**Crystals that contain carbon: calculated net spin moment per atom outside the frozen 4f shells, formation energy and volume per atom**

The values below are net spin moment per atom outside the frozen 4f shells, formation energy and volume per atom of 7 crystals that contain carbon, computed with PBE as implemented in VASP. The column for mean atomic mass is derived from the formula alone.

| crystal | structure | net moment per atom, without frozen 4f (μB) | mean atomic mass (u) | formation energy (eV/atom) | volume per atom (Å³) |
|---|---|---|---|---|---|
| Tm3Fe7C2 | P6_3/mmc | 0.821 | 76.81 | -0.16 | 13.02 |
| HoMn12C6 | R-3m | 0.515 | 47.17 | -0.07 | 9.81 |
| Nd2Al3Fe4C3 | Cmcm | 0.300 | 52.40 | -0.16 | 13.84 |
| Er2FeBC | Pnma | 0.000 | 82.64 | -0.27 | 15.52 |
| TbNi4C | P6/mmm | 0.000 | 67.62 | -0.27 | 12.24 |
| Sm2NiC4 | Ibam | 0.000 | 58.21 | -0.20 | 13.91 |
| NdFe12C6 | R-3m | 0.000 | 46.66 | 0.01 | 9.52 |

The mean atomic mass generally runs against the formation energy: a higher formation energy mostly comes with a lower mean atomic mass. Against this tendency, Tm3Fe7C2 combines a higher formation energy than Sm2NiC4 (-0.16 eV/atom against -0.20 eV/atom) with a mean atomic mass that is higher (76.81 u against 58.21 u).